Calculated formation energy, density and volume per atom for crystals of space group Fmmm

Here are 14 crystals of space group Fmmm. The columns show formation energy, density and volume per atom. These are calculated values. The method is PBEsol, and the program is VASP. One column is not computed: the mean atomic mass. It is taken from the formula.

```
crystal	formation energy (eV/atom)	mean atomic mass (u)	density (g/cm³)	volume per atom (Å³)
SrCa3As2H2	-0.8911	45	3.331	22.414
Ti4Si3C	-0.2064	36	4.449	13.424
Y3InAs2Br6	-1.2730	84	4.670	29.951
HgSi4	0.2822	63	5.543	18.749
AlGaCu	-0.1244	53	6.048	14.665
Zr2CN	-1.4964	52	7.039	12.295
ZrMoSi	-0.5723	72	7.411	16.078
Nb3Al7Pt2	-0.3605	71	7.596	15.627
NbW2Mo2Si10	-0.5348	62	7.633	13.537
NbMoSi	-0.4825	72	7.981	15.046
Nb2Re	-0.1374	124	12.594	16.351
Ag2W3	0.2714	153	15.871	16.055
AgW2	0.4134	159	16.423	16.027
TiW6	-0.0284	164	17.400	15.691
```

The top value of the density belongs to TiW6: 17.400 g/cm³. The bottom value belongs to SrCa3As2H2: 3.331 g/cm³. The mean atomic mass tends to follow the density. Crystals whose density is higher mostly have a mean atomic mass that is higher. An exception is NbW2Mo2Si10 compared with Y3InAs2Br6. Its density is higher: 7.633 g/cm³ versus 4.670 g/cm³. Its mean atomic mass is lower: 62 u versus 84 u. Density depends on two things: mean atomic mass and volume per atom. Y3InAs2Br6 wins on mass, since its atoms are heavier. It loses on volume, at 29.951 Å³ against 13.537 Å³ for NbW2Mo2Si10. The volume wins, so Y3InAs2Br6 is less dense. Consider the crystals that contain tungsten. There are 4 of them. On average their density is 14.332 g/cm³, against 6.666 g/cm³ for the others.

Keep one limit in mind. The calculations do not show which crystals can be made. Some exist only in theory.